**Computed Fermi velocity and density of crystals of two elements**

For 8 crystals of two elements, the Fermi velocity and density were computed at the LDA level with the unnamed code. The values are given in the table. Volumes from LDA tend to fall slightly below measured ones, so the densities obtained were likely somewhat overestimated.

| crystal | structure | mean Fermi velocity (×10⁵ m/s) | density (g/cm³) |
|---|---|---|---|
| MgZn | WC type | 11.03 | 4.378 |
| Zn2Si | antifluorite | 10.22 | 5.554 |
| VC | NiAs type | 2.78 | 5.848 |
| CrB | Cmcm | 3.49 | 6.564 |
| NbN | wurtzite | 3.36 | 7.009 |
| LaZn2 | P6/mmm | 4.24 | 7.215 |
| WMo | Cmme | 7.48 | 15.234 |
| AuPt | WC type | 7.34 | 20.782 |

We found no systematic connection between the density and the Fermi velocity here. Averaged over the 3 crystals that contain zinc, the density was 5.716 g/cm³. The remaining crystals averaged 11.087 g/cm³.